Computed distance to the site's neighbours and maximum gap near the Fermi level of point defects in crystals that contain bismuth

The following table collects the calculated distance to the site's neighbours and maximum gap near the Fermi level of 14 point defects in crystals that contain bismuth. The calculations were carried out in CP2K 2026.2 at the LDA level.

| crystal | crystal structure | defect | mean distance to neighbours (Å) | max. gap near the Fermi level (eV) |
|---|---|---|---|---|
| AlBiO3 | R3c | Ge-doped, cell of 40 atoms | 1.8872 | 2.40 |
| Bi2S2O | – | 12.5% P, sheet | 2.5475 | 0.60 |
| Ge2Bi2Te5 | P-3m1 | As-doped, cell of 36 atoms | 2.8756 | 0.37 |
| BiSeI | Pnma | S-doped, cell of 24 atoms | 2.7447 | 1.10 |
| SiBi4Te7 | P-3m1 | Sb-doped, cell of 48 atoms | 3.0945 | 0.25 |
| BiSbTe3 | – | 25% Pb, sheet | 3.1560 | 0.51 |
| GeSnBi4Se8 | – | 25% Pb, sheet | 2.9897 | 0.33 |
| GeBi2Te4 | R-3m | S-doped, cell of 28 atoms | 2.7579 | 0.42 |
| Bi3SbTe6 | R3m | 16.7% As | 2.8387 | 0.21 |
| Bi2Te3 | R-3m | Mn-doped, cell of 35 atoms | 2.8061 | 0.23 |
| BiSBr | Pnma | Se-doped, cell of 24 atoms | 2.8943 | 1.14 |
| NaBiTe2 | R3m | 12.5% Mg | 2.8098 | 0.65 |
| BiSbTeSe2 | Cm | P-doped, cell of 30 atoms | 2.7096 | 0.21 |
| GeBi4Te7 | P-3m1 | Si-doped, cell of 36 atoms | 2.7945 | 0.22 |

The largest distance to the site's neighbours in the table belongs to BiSbTe3 with 25% Pb, with 3.1560 Å, and the smallest to Ge-doped AlBiO3, with 1.8872 Å. For the crystals in the table, the distance to the site's neighbours does not follow the maximum gap near the Fermi level in any evident way.